# Results for crystals that contain selenium, transverse speed of sound, Young's modulus and elastic constant C11

I calculated the transverse speed of sound, Young's modulus and elastic constant C11 of 12 crystals that contain selenium with Stillinger-Weber in LAMMPS. The results are in the table.

| crystal | transverse speed of sound (km/s) | Young's modulus (GPa) | C11 (GPa) |
|---|---|---|---|
| Cd5HgTe4Se2 (P3m1) | 1.84 | 55.0 | 76 |
| Zn3CdTe2Se2 (P3m1) | 2.24 | 73.8 | 105 |
| Zn4TeSe2S (P-42m) | 2.55 | 86.8 | 108 |
| Zn6Te4SeS (P3) | 2.36 | 79.7 | 123 |
| Hg5Te4Se (R3m) | 1.36 | 40.5 | 66 |
| Hg5Te2Se3 (R3m) | 1.41 | 43.9 | 70 |
| Hg6TeSeS4 (P3m1) | 1.58 | 53.6 | 86 |
| HgSe (wurtzite) | 1.51 | 50.4 | 78 |
| Cd4TeSe2S (P3m1) | 2.25 | 71.7 | 88 |
| Zn2TeSe (P-4m2) | 2.41 | 83.4 | 126 |
| Cd2SeS (R3m) | 2.60 | 89.1 | 108 |
| Hg2TeSe (P3m1) | 1.40 | 43.2 | 69 |

Cd2SeS has the highest transverse speed of sound in the table (2.60 km/s). The lowest transverse speed of sound belongs to Hg5Te4Se (1.36 km/s). In most cases, the crystal with the higher Young's modulus also has the higher transverse speed of sound. Compare Zn3CdTe2Se2 with Cd4TeSe2S: Young's modulus 73.8 GPa against 71.7 GPa, transverse speed of sound 2.24 km/s against 2.25 km/s. The Young's modulus of Zn3CdTe2Se2 is higher, and still its transverse speed of sound is lower. Split the table by whether the crystals contain mercury: the 6 that do average 1.52 km/s in transverse speed of sound, the others 2.40 km/s.